## The formation energies of crystals that contain magnesium

This table gives calculated values of the formation energies for 10 crystals that contain magnesium. The calculations were carried out with PBE in VASP 6.6.1. The mean atomic mass needs no calculation, since it is determined by the formula of each crystal.

| crystal | formation energy (eV/atom) | mean atomic mass (u) |
|---|---|---|
| MgZnCd4O6 (P3m1) | -1.312 | 53 |
| Mg7Te2Se2S3 (Imm2) | -1.188 | 49 |
| Mg3Cd3Te5S (P31m) | -0.722 | 90 |
| MgAlAu (half-Heusler) | -0.441 | 83 |
| MgNi6Si6 (P6/mmm) | -0.425 | 42 |
| MgHg5S6 (Cm) | -0.331 | 102 |
| MgPb (P4/mmm) | -0.061 | 116 |
| Mg5Cd (C2/m) | -0.044 | 39 |
| MgSi2 (CdI2 type) | 0.076 | 27 |
| La6Mg15Mn8C (Fm-3m) | 0.184 | 55 |

For the crystals listed, the mean atomic mass and the formation energy appear to vary independently of each other. Among the crystals in the table, La6Mg15Mn8C has the highest formation energy, at 0.184 eV/atom, and MgZnCd4O6 the lowest, at -1.312 eV/atom.